Formation energy and basal-plane Drude plasma energy in crystals of space group P3m1, calculated values

The formation energy and basal-plane Drude plasma energy of 8 crystals of space group P3m1 are given below. Each value is a calculated result. The calculations used r2SCAN in the unnamed code.

```
crystal    formation energy (eV/atom)  basal-plane Drude plasma energy (eV)
InAuPd2Sn                      -0.413                                  6.82
AgAuPd2Sn                      -0.197                                  6.73
RuMoSiC                         0.029                                  5.13
TaVSi                           0.071                                  4.39
TiAl2Cu                        -0.055                                  3.83
TiAl2Ag                        -0.031                                  3.78
TaVGe                           0.113                                  3.52
TaVC                           -0.614                                  2.87
```

The highest basal-plane Drude plasma energy belongs to InAuPd2Sn, with 6.82 eV. The lowest belongs to TaVC, with 2.87 eV. The basal-plane Drude plasma energy and the formation energy seem unrelated in this set.